## Summary of maximum atomic spin moments for crystals that contain aluminium

For 13 crystals that contain aluminium, the maximum atomic spin moments were calculated with LDA, using FLEUR MaX-R8.1. The results are given in the table below. Structural relaxation was done in advance with PBE, and these calculations start from the relaxed structures. The mean atomic mass in the table is not a result of the calculations. It follows directly from the formula.

| crystal | structure | max. spin moment of an atom (μB) | mean atomic mass (u) |
|---|---|---|---|
| TiAlO3 | R3c | 0.767 | 25 |
| PrAlO3 | R-3c | 1.968 | 43 |
| Al3FeCo4 | P4/mmm | 2.737 | 47 |
| Al3FeCo4 | Im-3m | 2.625 | 47 |
| LiAl3Ni12 | P4/mmm | 0.418 | 50 |
| TiAlCo4 | F-43m | 0.000 | 52 |
| EuAl2Si2 | P-3m1 | 6.662 | 52 |
| MnAl4Au | I422 | 1.848 | 60 |
| AlFeNiRu | F-43m | 2.815 | 61 |
| Mn2AlInCo4 | R-3m | 2.629 | 61 |
| Al3Ni12Hg | P4/mmm | 0.213 | 62 |
| AlCoAg | P3m1 | 0.943 | 65 |
| Gd3AlC | Pm-3m | 6.952 | 102 |

There is no clear connection between the mean atomic mass and the maximum atomic spin moment of these crystals.